Below are the electron affinity and surface energy of 9 films with (100) faces. All values come from WC calculations run in SIESTA.

<table>
<tr><th>crystal</th><th>crystal structure</th><th>film</th><th>electron affinity (eV)</th><th>surface energy (J/m²)</th></tr>
<tr><td>TiO2(100)</td><td>rutile</td><td>11.6 Å</td><td>5.49</td><td>0.92</td></tr>
<tr><td>KAuS(100)</td><td>Cmcm</td><td>15.7 Å</td><td>2.31</td><td>0.28</td></tr>
<tr><td>LiCuO2(100)</td><td>C2/m</td><td>7.5 Å</td><td>5.82</td><td>0.45</td></tr>
<tr><td>GeSnO4(100)</td><td>Cmmm</td><td>6.5 Å</td><td>7.19</td><td>1.01</td></tr>
<tr><td>K2HBrO(100)</td><td>P2_1/m</td><td>12.6 Å</td><td>0.56</td><td>0.21</td></tr>
<tr><td>LaVO4(100)</td><td>I4_1/amd</td><td>7.5 Å</td><td>3.81</td><td>0.48</td></tr>
<tr><td>Cs4PF(100)</td><td>Pmn2_1</td><td>5.7 Å</td><td>0.42</td><td>0.19</td></tr>
<tr><td>HfTiO4(100)</td><td>I-4m2</td><td>3.9 Å</td><td>3.42</td><td>0.78</td></tr>
<tr><td>NaZnSb(100)</td><td>P4/nmm</td><td>8.8 Å</td><td>2.94</td><td>0.50</td></tr>
</table>

Where the surface energy is higher, the electron affinity is mostly larger too. HfTiO4(100) departs from this pattern relative to LiCuO2(100). Its surface energy is higher, 0.78 J/m² against 0.45 J/m², while its electron affinity is smaller, 3.42 eV against 5.82 eV. Of all entries, GeSnO4(100) has the highest surface energy (1.01 J/m²) and Cs4PF(100) the lowest (0.19 J/m²).